Results for crystals of space group R3 that contain platinum: bulk modulus and lattice parameter a

For 8 crystals of space group R3 that contain platinum, the table gives the bulk modulus and lattice parameter a. The values come from calculations with SevenNet-l3i5, carried out in SevenNet.

| crystal | bulk modulus (GPa) | a (Å) |
|---|---|---|
| Co3PtSi4 | 228.14 | 6.3996 |
| Co3PtSi3Ge | 207.04 | 6.4446 |
| Nb3AlPtMo3 | 206.29 | 7.2055 |
| Nb3AlPtW3 | 202.36 | 7.2118 |
| TiAl9Ni2Pt3 | 122.24 | 7.3088 |
| Ta3Nb3AlPt | 192.30 | 7.3661 |
| Ti2Al9NiPt3 | 104.29 | 7.3960 |
| Pt4Bi7Sb | 87.45 | 9.5205 |

The bulk modulus ranges from 87.45 GPa for Pt4Bi7Sb to 228.14 GPa for Co3PtSi4. The lattice parameter a mostly falls as the bulk modulus rises. Ta3Nb3AlPt and TiAl9Ni2Pt3 form an exception. The bulk modulus of Ta3Nb3AlPt (192.30 GPa) is higher than that of TiAl9Ni2Pt3 (122.24 GPa). Even so, the lattice parameter a of Ta3Nb3AlPt (7.3661 Å) is larger than that of TiAl9Ni2Pt3 (7.3088 Å). Of the crystals in the table, 3 contain niobium. Their bulk modulus averages 200.32 GPa, against 149.83 GPa for the others.

Such calculations cannot establish that all of these crystals can be made. Some of them have only been described on paper.